**Calculated change in volume per atom and distance to the site's neighbours of point defects in crystals that contain niobium**

Here we compare 13 point defects in crystals that contain niobium by their change in volume per atom and distance to the site's neighbours. The values are not measured but calculated, with PET-MAD-S 1.6 in UPET.

```
crystal	crystal structure	defect	change in volume (%)	mean distance to neighbours (Å)
TaNbAl6	P4/mmm	8.33% Zn	-0.2	2.80
Nb6C5	C2/m	6.67% B	0.4	2.25
Nb	bcc	6.25% As	-1.3	2.85
Zr3NbC4	R-3m	N-doped, cell of 32 atoms	-0.6	2.34
Nb3S4	P6_3/m	Mo-doped, cell of 28 atoms	-0.5	2.59
Ta4NbN5	Amm2	20% O	0.2	2.24
TiNbC2	R-3m	Mo-doped, cell of 28 atoms	-0.7	2.21
Ta2Nb2P3N	C2	8.33% Si	0.5	2.48
HfNbN2	P-6m2	25% Ta	-0.2	2.20
Hf2TaNbN4	P3m1	Sb-doped, cell of 32 atoms	2.4	2.36
TiNb2MoN4	P-3m1	25% C	1.6	2.21
NbMo2	CdI2 type	Ta-doped, cell of 27 atoms	0.0	2.92
Nb2C	Pnma	P-doped, cell of 24 atoms	2.7	2.36
```

There is no obvious connection here between change in volume per atom and distance to the site's neighbours. The largest change in volume per atom in the table belongs to P-doped Nb2C, at 2.7 %, and the smallest to Nb with 6.25% As, at -1.3 %.